The table below lists band gaps for 6 crystals of space group Fm-3m, calculated with PW91 in ABINIT. Before these calculations, all structures were relaxed with r2SCAN. The mean atomic mass is not a calculated result. It follows directly from the formula.

```
crystal     band gap (eV)  mean atomic mass (u)
Cs2AgSbI6            0.36                 125.7
Cs2AgSbBr6           0.80                  97.5
K2PtBr6              1.07                  83.6
Cs2AgSbCl6           1.29                  70.8
Na3YBr6              3.10                  63.7
Cs2TiCl6             2.26                  58.5
```

Na3YBr6 has the largest band gap here, at 3.10 eV, and Cs2AgSbI6 the smallest, at 0.36 eV. Broadly, a higher mean atomic mass comes with a smaller band gap in this table, although the pattern is not strict. Na3YBr6 and Cs2TiCl6 go against this tendency. Na3YBr6 has the higher mean atomic mass (63.7 u against 58.5 u), yet its band gap is larger (3.10 eV against 2.26 eV). Taking the 3 crystals that contain antimony separately, their mean band gap comes to 0.82 eV, while the others average 2.14 eV. For Cs2AgSbCl6 1.29 eV, Cs2AgSbBr6 0.80 eV, Cs2AgSbI6 0.36 eV, only one element changes, moving down a group, and the band gap falls throughout. With PW91, calculated band gaps tend to come out smaller than the measured values.